Computed defect formation energy, density of states near the Fermi level and maximum shift of a host atom for point defects in crystals that contain silicon

We used the unnamed code with PBEsol to calculate the defect formation energy, density of states near the Fermi level and maximum shift of a host atom of 9 point defects in crystals that contain silicon. The table shows the values.

| crystal | crystal structure | defect | defect formation energy (eV) | DOS within 0.4 eV of the Fermi level (states/eV per atom) | max. shift of a host atom (Å) |
|---|---|---|---|---|---|
| ZrTiSi2 | Pmc2_1 | Zr-on-Ti antisite, cell of 32 atoms | -0.397 | 0.4 | 0.1 |
| NiSi | Pmmn | O interstitial, cell of 33 atoms | 0.609 | 0.3 | 0.4 |
| BaSi2 | CdI2 type | Au interstitial, cell of 28 atoms | 1.093 | 0.3 | 0.6 |
| SiSn9 | R3m | Sn vacancy (site 7 of 9), cell of 29 atoms | 1.600 | 0.3 | 0.7 |
| W5Si6Ge4 | Cm | Ge vacancy (site 1 of 4), cell of 29 atoms | 1.629 | 0.3 | 0.2 |
| Si9GeC4 | Cm | Si interstitial, cell of 43 atoms | 3.213 | 0.1 | 1.3 |
| CoNi2Si6 | Immm | C interstitial, cell of 37 atoms | 4.016 | 0.2 | 0.6 |
| Zr2WSi2 | P4/mbm | Zr vacancy, cell of 29 atoms | 4.673 | 0.5 | 0.2 |
| HfReSi | P-62m | Hf vacancy, cell of 26 atoms | 5.388 | 0.5 | 0.2 |

In this set, the defect formation energy does not follow the density of states near the Fermi level in any clear way. Of all entries, the Hf vacancy in HfReSi has the highest defect formation energy (5.388 eV). The Zr-on-Ti antisite in ZrTiSi2 has the lowest (-0.397 eV).

Defect energies are given for neutral defects, with atoms exchanged with the pure elements.